This brief covers 7 point defects in crystals that contain nickel. Their outward shift of the neighbours and maximum shift of a host atom, as listed in the table, were calculated with MACE-MPA-0 in MACE.

```json
[
  {"crystal": "FeNiB2", "crystal structure": "Pmn2_1", "defect": "B vacancy (next to 2 B, 3 Fe and 4 Ni), cell of 31 atoms", "mean outward shift of neighbours (Å)": -0.013, "max. shift of a host atom (Å)": 0.065},
  {"crystal": "Ti2CoNi2Si4", "crystal structure": "P3m1", "defect": "Ni vacancy (next to 5 Si and 3 Ti), cell of 35 atoms", "mean outward shift of neighbours (Å)": -0.077, "max. shift of a host atom (Å)": 0.163},
  {"crystal": "Al4NiPt3", "crystal structure": "R3", "defect": "Ni vacancy, −0.5% biaxial strain in the (0001) plane, cell of 31 atoms", "mean outward shift of neighbours (Å)": -0.003, "max. shift of a host atom (Å)": 0.040},
  {"crystal": "LuScNi2Sb2", "crystal structure": "R3m", "defect": "Lu vacancy, cell of 23 atoms", "mean outward shift of neighbours (Å)": 0.017, "max. shift of a host atom (Å)": 0.082},
  {"crystal": "Ni2Pd", "crystal structure": "CdI2 type", "defect": "Pd-on-Ni antisite, cell of 27 atoms", "mean outward shift of neighbours (Å)": 0.044, "max. shift of a host atom (Å)": 0.080},
  {"crystal": "NiAgO2", "crystal structure": "R-3m", "defect": "Ag vacancy, cell of 27 atoms", "mean outward shift of neighbours (Å)": 0.099, "max. shift of a host atom (Å)": 0.099},
  {"crystal": "Cs2MnNiI6", "crystal structure": "P-3m1", "defect": "Cs vacancy, cell of 29 atoms", "mean outward shift of neighbours (Å)": 0.042, "max. shift of a host atom (Å)": 0.096}
]
```

The outward shift of the neighbours ranges from −0.077 Å for the Ni vacancy in Ti2CoNi2Si4 to 0.099 Å for the Ag vacancy in NiAgO2. For these crystals, outward shift of the neighbours and maximum shift of a host atom vary largely independently of one another.